Comparing formation energy and mean nearest-neighbour distance across crystals that contain antimony

We calculated the formation energy and mean nearest-neighbour distance of 9 crystals that contain antimony with PET-OMat-S+D3(BJ). The calculations were run in UPET. The results are in the table. The mean atomic mass is fixed by the formula. The calculations do not change it.

```
crystal,structure,mean atomic mass (u),formation energy (eV/atom),mean nearest-neighbour distance (Å)
BiSbTe2,P3m1,146,-0.1586,3.06
BiSbTe3,P2_1/m,143,-0.1758,3.02
GaIn2SbAs2,Imm2,95,-0.1476,2.56
BiSbSe2,P3m1,122,-0.2946,2.89
Bi3SbTe3Se3,R3m,137,-0.2820,2.98
BiSbS2,P3m1,99,-0.3493,2.78
In4Sb3P,P-43m,107,-0.0415,2.69
Sb2As2Te5Se,Pm,111,-0.0687,2.83
RhSb2,P2_1/c,115,-0.4715,2.61
```

In this table, the formation energy and the mean atomic mass do not seem to be related. We can follow one element down its group: BiSbS2 -0.3493 eV/atom, BiSbSe2 -0.2946 eV/atom, BiSbTe2 -0.1586 eV/atom. The formation energy grows from each crystal to the next. Of all the crystals, In4Sb3P has the highest formation energy (-0.0415 eV/atom). RhSb2 has the lowest formation energy (-0.4715 eV/atom).